### The work function, density of states near the Fermi level and mean nearest-neighbour distance of sheets that contain tantalum

Listed below are the work function, density of states near the Fermi level and mean nearest-neighbour distance of 10 sheets that contain tantalum, each of them calculated at the LDA level with VASP.

| crystal | form | work function (eV) | DOS within 0.2 eV of the Fermi level (states/eV per atom) | mean nearest-neighbour distance (Å) |
|---|---|---|---|---|
| TaS2 | 4 layers | 5.4 | 0.466 | 2.448 |
| Ta2PdS6 | single layer | 5.7 | 0.151 | 2.379 |
| Ta3NbS8 | single layer | 6.2 | 0.714 | 2.445 |
| TaWSe4 | single layer | 5.7 | 0.447 | 2.550 |
| TaSe2 | 2 layers | 5.7 | 0.801 | 2.573 |
| TiTaTe2S2 | single layer | 4.9 | 0.600 | 2.520 |
| TaNbSe2S2 | single layer | 5.2 | 0.529 | 2.486 |
| TaSnSe2S2 | single layer | 5.4 | 0.408 | 2.503 |
| TaSnSe4 | single layer | 5.5 | 0.417 | 2.593 |
| TaIN | single layer | 3.8 | 0.490 | 2.324 |

Of all the crystals listed, Ta3NbS8 shows the largest work function (6.2 eV), while the smallest work function belongs to TaIN (3.8 eV). No clear relation between the work function and the mean nearest-neighbour distance emerges from these results.